## Phosphorus-doped crystals, calculated change in volume per atom, distance to the site's neighbours and maximum gap near the Fermi level

For 13 phosphorus-doped crystals, change in volume per atom, distance to the site's neighbours and maximum gap near the Fermi level were calculated with r2SCAN, using VASP 6.6.1.

```
crystal    crystal structure                     defect  change in volume (%)  mean distance to neighbours (Å)  max. gap near the Fermi level (eV)
Si2GeSn                  R3m  P-doped, cell of 28 atoms                -0.350                             2.52                                0.34
BaCu2Se2              I4/mmm  P-doped, cell of 25 atoms                -0.499                             2.30                                0.49
AgSbO3                 Fd-3m  P-doped, cell of 40 atoms                -4.205                             1.73                                0.59
Si9Ge                    I-4  P-doped, cell of 30 atoms                -0.890                             2.34                                0.76
Al4SbAs3               P-43m  P-doped, cell of 32 atoms                -2.394                             2.39                                1.31
Al2Ga3As5                R3m  P-doped, cell of 30 atoms                -0.786                             2.38                                1.36
In2SiGeO7                 Cm  P-doped, cell of 33 atoms                 3.966                             2.19                                1.36
BaSrO2                 P-6m2  P-doped, cell of 36 atoms                 4.158                             2.91                                1.39
CsLaS2                  R-3m  P-doped, cell of 28 atoms                 0.715                             3.00                                1.40
Al5GaAs6                Pmm2  P-doped, cell of 24 atoms                -0.938                             2.39                                1.75
Al2Se3                    R3  P-doped, cell of 40 atoms                -0.833                             2.41                                1.78
Al2SiO5                 Pnma  P-doped, cell of 32 atoms                 5.073                             2.09                                2.38
AlN              zinc blende  P-doped, cell of 54 atoms                 2.871                             2.17                                2.82
```

The largest distance to the site's neighbours belongs to P-doped CsLaS2 (3.00 Å), the smallest to P-doped AgSbO3 (1.73 Å). No clear trend links the distance to the site's neighbours to the change in volume per atom in these crystals.